Calculated bulk modulus, mean nearest-neighbour distance and formation energy of crystals of three elements

For 6 crystals of three elements, the table gives the bulk modulus, mean nearest-neighbour distance and formation energy as obtained from PBEsol calculations carried out with GPAW.

| crystal | structure | bulk modulus (GPa) | mean nearest-neighbour distance (Å) | formation energy (eV/atom) |
|---|---|---|---|---|
| LiInAg2 | Heusler | 76.89 | 2.82 | -0.24 |
| MnCd2S3 | Imm2 | 64.00 | 2.42 | -0.56 |
| PbAs2O6 | P-31m | 124.14 | 1.93 | -1.32 |
| CdCuO2 | P4/mmm | 164.01 | 2.24 | -0.62 |
| Y2HfB6 | R-3m | 201.18 | 2.09 | -0.75 |
| Al2BiAs | P3m1 | 54.36 | 2.54 | -0.10 |

The mean nearest-neighbour distance ranges from 1.93 Å for PbAs2O6 to 2.82 Å for LiInAg2. If the crystals are compared in pairs, the one with the larger mean nearest-neighbour distance mostly has the higher formation energy too. LiInAg2 and Al2BiAs go against this trend. LiInAg2 has the larger mean nearest-neighbour distance of the two (2.82 Å against 2.54 Å), yet its formation energy, -0.24 eV/atom, is lower than that of Al2BiAs, -0.10 eV/atom.